A table of elastic constant C11 and density for crystals of space group P6/mmm

We calculated the elastic constant C11 and density of 11 crystals of space group P6/mmm with PET-OMat-S, using UPET 0.3.1, and collected the results in the table. The formula alone determines the mean atomic mass, so that column is not a result of the calculations.

```
crystal,C11 (GPa),density (g/cm³),mean atomic mass (u)
VB2,659.25,5.1,24.19
NbB2,563.91,6.8,38.18
ScFe3B2,303.65,6.1,39.02
ScNi3B2,335.41,6.4,40.44
ZrCr3B2,322.59,6.5,44.81
ZrCo3P2,305.35,7.3,55.00
TaB2,593.91,12.2,67.52
Mg2Bi,67.16,5.4,85.86
CeCo3Ag2,180.45,8.8,88.78
Hf4Zn3,171.11,11.7,130.01
AgPt3B,265.98,15.7,140.78
```

There is a clear tendency in the table. Crystals whose mean atomic mass is higher usually have an elastic constant C11 that is lower. One pair that goes against it is TaB2 (mean atomic mass 67.52 u, elastic constant C11 593.91 GPa) and ScFe3B2 (mean atomic mass 39.02 u, elastic constant C11 303.65 GPa). TaB2 has the higher mean atomic mass, yet its elastic constant C11 is higher. AgPt3B is another exception: its mean atomic mass is higher than that of Mg2Bi (140.78 u against 85.86 u), yet its elastic constant C11 is higher (265.98 GPa against 67.16 GPa). Compare VB2 659.25 GPa, NbB2 563.91 GPa, TaB2 593.91 GPa: one element moves down its group, yet the elastic constant C11 changes direction along the way. Start with the extremes: the elastic constant C11 is highest for VB2, at 659.25 GPa, and lowest for Mg2Bi, at 67.16 GPa. The 7 crystals that contain boron have a mean elastic constant C11 of 434.96 GPa, the others one of 181.02 GPa.